The table below lists the band gap and effective electron mass of 8 crystals that contain fluorine, calculated with revPBE in FLEUR. The crystal structures had been relaxed with PBEsol before these calculations. The mean atomic mass follows from the formula, so it is not a calculated result.

| crystal | structure | mean atomic mass (u) | band gap (eV) | electron mass (mₑ) |
|---|---|---|---|---|
| LiF | rock salt | 13.0 | 9.42 | 0.89 |
| Li3Cl2F | I4/mmm | 18.5 | 6.45 | 0.57 |
| CsRbF2 | P4/mmm | 64.1 | 5.61 | 0.45 |
| CsKF2 | P4/mmm | 52.5 | 5.47 | 0.49 |
| CsNaF2 | P4/mmm | 48.5 | 4.31 | 0.54 |
| CsTlF2 | P4/mmm | 93.8 | 3.18 | 0.45 |
| CsAgF2 | P4/mmm | 69.7 | 1.64 | 0.45 |
| LaTeF | P4/nmm | 95.2 | 0.57 | 0.43 |

Among these crystals, LiF has the largest band gap, at 9.42 eV, and LaTeF the smallest, at 0.57 eV. Crystals with a higher mean atomic mass mostly have a smaller band gap. For CsRbF2 (mean atomic mass 64.1 u, band gap 5.61 eV) and CsNaF2 (mean atomic mass 48.5 u, band gap 4.31 eV), the tendency fails: the higher mean atomic mass belongs to CsRbF2, yet its band gap is larger. The series CsNaF2 4.31 eV, CsKF2 5.47 eV, CsRbF2 5.61 eV replaces one element by the next heavier one in its group, and the band gap increases each time.